Below are the density and band gap of 6 crystals of space group R3m, obtained from vdW-DF3-opt1 calculations in Quantum ESPRESSO. The mean atomic mass requires no calculation, since the formula alone fixes it.

| crystal | density (g/cm³) | band gap (eV) | mean atomic mass (u) |
|---|---|---|---|
| Bi2TeSe2 | 7.76 | 0.203 | 141 |
| Sb2TeSe2 | 6.21 | 0.444 | 106 |
| CdTe | 5.73 | 0.580 | 120 |
| AgGaS2 | 5.33 | 0.546 | 60 |
| GaSe | 5.08 | 0.665 | 74 |
| MgTe | 3.77 | 2.444 | 76 |

Crystals with a higher density tend to have a smaller band gap. The trend does not hold for CdTe relative to AgGaS2. The density is higher for CdTe (5.73 g/cm³) than for AgGaS2 (5.33 g/cm³), while the band gap is larger for CdTe (0.580 eV) than for AgGaS2 (0.546 eV).